**Results for aluminium vacancies in crystals that contain aluminium: maximum shift of a host atom and outward shift of the neighbours**

The table lists maximum shift of a host atom and outward shift of the neighbours for 14 aluminium vacancies in crystals that contain aluminium. We compute all values with LDA in CP2K.

```
crystal     crystal structure                                                                  defect  max. shift of a host atom (Å)  mean outward shift of neighbours (Å)
Al3In4Sb7                  Cm                              Al vacancy (site 1 of 3), cell of 41 atoms                           0.39                                  −0.3
Al5InSb6                   Pm                              Al vacancy (site 5 of 5), cell of 23 atoms                           0.30                                  −0.2
Al                        fcc                                            Al vacancy, cell of 26 atoms                           0.03                                   0.0
AlSb              zinc blende                                            Al vacancy, cell of 31 atoms                           0.26                                  −0.3
Al5InAs6                 P3m1                              Al vacancy (site 3 of 5), cell of 47 atoms                           0.30                                  −0.1
Al3SbAs2                 P3m1                             Al vacancy (next to 4 As), cell of 23 atoms                           0.24                                  −0.2
Al8Te4SeS3                  –                       Al vacancy (site 3 of 4), sheet, cell of 31 atoms                           1.60                                  −0.3
Al4Te2SeS                P3m1                              Al vacancy (site 1 of 4), cell of 31 atoms                           0.95                                  −0.5
ZnAl2S4                spinel                                            Al vacancy, cell of 27 atoms                           0.13                                   0.0
AlGa2SbAs2               Imm2                                            Al vacancy, cell of 29 atoms                           0.51                                  −0.3
Al2GaAs3                 P3m1                              Al vacancy (site 2 of 2), cell of 23 atoms                           0.25                                  −0.2
Al3Co                  P4/mmm                             Al vacancy (13-fold site), cell of 31 atoms                           0.08                                   0.0
Ti4AlGeC2               P-6m2  Al vacancy, −1.2% biaxial strain in the (0001) plane, cell of 31 atoms                           0.03                                   0.0
CaAl2             cubic Laves                                            Al vacancy, cell of 23 atoms                           0.05                                   0.0
```

The table shows the outward shift of the neighbours mostly running against the maximum shift of a host atom: larger maximum shift of a host atom, smaller outward shift of the neighbours. Compare the Al vacancy in Al5InAs6 with the Al vacancy in Al3SbAs2: the maximum shift of a host atom of the Al vacancy in Al5InAs6 is larger (0.30 Å against 0.24 Å), and still its outward shift of the neighbours is larger, at −0.1 Å against −0.2 Å.